The values of formation energy and Fermi velocity below were calculated, not measured. They cover 13 crystals of two elements and were obtained with PBEsol in GPAW.

```json
[
  {"crystal": "Sc3Pb", "structure": "I4/mmm", "formation energy (eV/atom)": -0.335, "mean Fermi velocity (×10⁵ m/s)": 1.772},
  {"crystal": "TiS", "structure": "WC type", "formation energy (eV/atom)": -1.647, "mean Fermi velocity (×10⁵ m/s)": 2.226},
  {"crystal": "TiH2", "structure": "I4/mmm", "formation energy (eV/atom)": -0.594, "mean Fermi velocity (×10⁵ m/s)": 2.515},
  {"crystal": "Ti2Zn", "structure": "I4/mmm", "formation energy (eV/atom)": -0.165, "mean Fermi velocity (×10⁵ m/s)": 2.778},
  {"crystal": "IrRe3", "structure": "I4/mmm", "formation energy (eV/atom)": -0.086, "mean Fermi velocity (×10⁵ m/s)": 5.735},
  {"crystal": "YPb2", "structure": "P6/mmm", "formation energy (eV/atom)": -0.274, "mean Fermi velocity (×10⁵ m/s)": 6.067},
  {"crystal": "CuTe", "structure": "zinc blende", "formation energy (eV/atom)": 0.006, "mean Fermi velocity (×10⁵ m/s)": 6.473},
  {"crystal": "ReW3", "structure": "R-3m", "formation energy (eV/atom)": 0.057, "mean Fermi velocity (×10⁵ m/s)": 6.528},
  {"crystal": "WMo2", "structure": "P-3m1", "formation energy (eV/atom)": -0.006, "mean Fermi velocity (×10⁵ m/s)": 7.568},
  {"crystal": "LiZn", "structure": "R-3m", "formation energy (eV/atom)": -0.080, "mean Fermi velocity (×10⁵ m/s)": 9.714},
  {"crystal": "AlCd", "structure": "Fd-3m", "formation energy (eV/atom)": 0.202, "mean Fermi velocity (×10⁵ m/s)": 12.615},
  {"crystal": "Al2In", "structure": "CdI2 type", "formation energy (eV/atom)": 0.134, "mean Fermi velocity (×10⁵ m/s)": 13.042},
  {"crystal": "AlGa", "structure": "CsCl type", "formation energy (eV/atom)": 0.074, "mean Fermi velocity (×10⁵ m/s)": 16.163}
]
```

Of all entries, AlCd has the highest formation energy (0.202 eV/atom). TiS has the lowest (-1.647 eV/atom). Sorting by the Fermi velocity roughly sorts the crystals by the formation energy as well, in the same direction. The tendency does not hold for LiZn and CuTe. LiZn has a higher Fermi velocity (9.714 ×10⁵ m/s vs. 6.473 ×10⁵ m/s). Its formation energy is nonetheless lower (-0.080 eV/atom vs. 0.006 eV/atom). For the 3 crystals that contain titanium, the mean formation energy is -0.802 eV/atom. For the rest it is -0.031 eV/atom.